# The density of states near the Fermi level, volume per atom and density of crystals that contain yttrium

None of the numbers in this table were measured. They are the density of states near the Fermi level, volume per atom and density of 6 crystals that contain yttrium, computed with r2SCAN+D3(BJ) in the unnamed code.

```
crystal,DOS within 0.2 eV of the Fermi level (states/eV per atom),volume per atom (Å³),density (g/cm³)
YCl (P-3m1),1.36,27.706,3.7
YZrCl2 (R3m),0.78,24.972,4.2
Y3Ti3Al2C2 (P4mm),0.66,18.402,4.4
YBr (P-3m1),1.38,30.556,4.6
YI (P-3m1),1.45,35.546,5.0
Th3Y (Cu3Au type),1.31,31.767,10.3
```

The density of states near the Fermi level ranges from 0.66 states/eV per atom for Y3Ti3Al2C2 up to 1.45 states/eV per atom for YI. As a rule of thumb, the density of states near the Fermi level follows the volume per atom here. A crystal whose volume per atom is larger mostly has a density of states near the Fermi level that is higher. One exception is Th3Y. Its volume per atom of 31.767 Å³ is larger than the 27.706 Å³ of YCl, but its density of states near the Fermi level, at 1.31 states/eV per atom, is lower than that of YCl, at 1.36 states/eV per atom. Along YCl 1.36 states/eV per atom, YBr 1.38 states/eV per atom, YI 1.45 states/eV per atom, which differ only in one element taken from successive rows of the same group, the density of states near the Fermi level increases throughout.